## Computed elastic constant C44, bulk modulus and phonon-limited resistivity at 300 K across crystals that contain titanium

The table below lists elastic constant C44, bulk modulus and phonon-limited resistivity at 300 K for 12 crystals that contain titanium, all calculated at the r2SCAN level with the unnamed plane-wave code.

| crystal | C44 (GPa) | bulk modulus (GPa) | resistivity from phonons at 300 K (μΩ cm) |
|---|---|---|---|
| TiMoN2 (P-6m2) | 215.39 | 325 | 94.6 |
| TiTaC2 (P4/mmm) | 211.56 | 305 | 15.3 |
| ScTiN2 (P4/mmm) | 194.50 | 251 | 19.6 |
| TiC (rock salt) | 190.81 | 263 | 11.7 |
| TiTaAl2 (P4/mmm) | 127.08 | 143 | 14.4 |
| Ti2C (Fd-3m) | 125.53 | 148 | 27.6 |
| HfTiCO (P4/mmm) | 118.12 | 251 | 23.6 |
| TiAl2Rh (P4/mmm) | 115.70 | 158 | 23.0 |
| TiAl3 (I4/mmm) | 104.60 | 116 | 9.5 |
| Ti3CdC (Pm-3m) | 97.88 | 155 | 33.7 |
| Li2TiAl (Heusler) | 78.74 | 62 | 54.1 |
| TiAlMo2 (P4/mmm) | 61.63 | 167 | 19.0 |

At 325 GPa, the bulk modulus of TiMoN2 is the highest in the set, while Li2TiAl comes lowest with 62 GPa. As a rule, a higher elastic constant C44 goes along with a higher bulk modulus in this table. For TiTaAl2 and TiAlMo2, things go the other way: TiTaAl2 leads in elastic constant C44 with 127.08 GPa against 61.63 GPa, but its bulk modulus is lower, at 143 GPa compared with 167 GPa. In the comparison of Ti2C with TiAl2Rh, we found a further exception. Here Ti2C has the higher elastic constant C44 (125.53 GPa versus 115.70 GPa for TiAl2Rh), and still its bulk modulus is lower (148 GPa versus 158 GPa). The 5 crystals that contain aluminium have a mean bulk modulus of 129 GPa, and the others one of 243 GPa.